Table of bulk modulus and transverse speed of sound for crystals that contain tungsten

For 8 crystals that contain tungsten, we calculated the bulk modulus and transverse speed of sound with r2SCAN in the unnamed code, and the results are gathered in the table below. The mean atomic mass is simply worked out from the formula, so it is not a result of the calculations.

```json
[
  {"crystal": "LaWO4", "structure": "Cmmm", "bulk modulus (GPa)": 174.11, "mean atomic mass (u)": 64.46, "transverse speed of sound (km/s)": 2.64},
  {"crystal": "LuWO4", "structure": "Cmmm", "bulk modulus (GPa)": 206.78, "mean atomic mass (u)": 70.47, "transverse speed of sound (km/s)": 3.00},
  {"crystal": "ScWO4", "structure": "Cmmm", "bulk modulus (GPa)": 220.96, "mean atomic mass (u)": 48.80, "transverse speed of sound (km/s)": 3.66},
  {"crystal": "WMo3", "structure": "Fm-3m", "bulk modulus (GPa)": 283.53, "mean atomic mass (u)": 117.92, "transverse speed of sound (km/s)": 3.30},
  {"crystal": "WMo", "structure": "P4/mmm", "bulk modulus (GPa)": 295.32, "mean atomic mass (u)": 139.90, "transverse speed of sound (km/s)": 3.01},
  {"crystal": "WMo", "structure": "CsCl type", "bulk modulus (GPa)": 297.32, "mean atomic mass (u)": 139.90, "transverse speed of sound (km/s)": 3.14},
  {"crystal": "W3Mo", "structure": "Fm-3m", "bulk modulus (GPa)": 308.57, "mean atomic mass (u)": 161.87, "transverse speed of sound (km/s)": 2.99},
  {"crystal": "WMoN2", "structure": "P-6m2", "bulk modulus (GPa)": 376.22, "mean atomic mass (u)": 76.95, "transverse speed of sound (km/s)": 3.64}
]
```

WMoN2 has the highest bulk modulus of the table, 376.22 GPa. At the other end is LaWO4, with 174.11 GPa. There is a general tendency for the bulk modulus to be higher in crystals whose mean atomic mass is higher. Compare WMo (P4/mmm) with WMoN2. Although the mean atomic mass of WMo (P4/mmm) (139.90 u) is higher than that of WMoN2 (76.95 u), the bulk modulus of WMo (P4/mmm) (295.32 GPa) is lower than that of WMoN2 (376.22 GPa). If we separate out the 5 crystals that contain molybdenum, their bulk modulus averages 312.19 GPa. For the rest, the average is 200.62 GPa.